**Tabulated density of states near the Fermi level, mean nearest-neighbour distance and formation energy for crystals that contain tantalum**

Here we turn to 15 crystals that contain tantalum. Their density of states near the Fermi level, mean nearest-neighbour distance and formation energy, as listed in the table, come from calculations with LDA performed in VASP 6.6.1.

```
crystal,structure,DOS within 0.2 eV of the Fermi level (states/eV per atom),mean nearest-neighbour distance (Å),formation energy (eV/atom)
ScTi6Ta,P-6m2,1.097,2.8327,0.055
TaNbAgMo3,Cmm2,0.775,2.7072,0.097
Ta2CuIr,I4/mmm,0.721,2.7500,-0.210
Ta3Cu4,I4/mmm,0.698,2.5600,0.077
TaNbP2,P4/mmm,0.678,2.4960,-0.606
TaVGe,P3m1,0.677,2.5406,0.085
TaVCN,P4/mmm,0.533,2.1153,-0.951
Ta2Nb2SiC3,R3m,0.525,2.2439,-0.572
TaNbGe,P3m1,0.517,2.6019,0.007
TaNbAlMo3,Cmm2,0.496,2.6909,-0.113
TiTa3N4,P-6m2,0.457,2.1727,-1.514
TaP,P-62m,0.353,2.4075,-0.376
TiTaNbC3,P3m1,0.318,2.1796,-0.772
Ta3WN4,P-3m1,0.238,2.1898,-1.258
BaNaTa2O6,P4/mmm,0.160,2.1590,-3.182
```

The largest mean nearest-neighbour distance in the table, 2.8327 Å, belongs to ScTi6Ta, whereas TaVCN has the smallest, 2.1153 Å. Broadly speaking, formation energy and mean nearest-neighbour distance move together: the crystals whose formation energy is higher mostly show a larger mean nearest-neighbour distance. The tendency is not without exceptions. Thus TaVGe has a higher formation energy than Ta2CuIr (0.085 eV/atom against -0.210 eV/atom), yet its mean nearest-neighbour distance is smaller: 2.5406 Å compared with 2.7500 Å.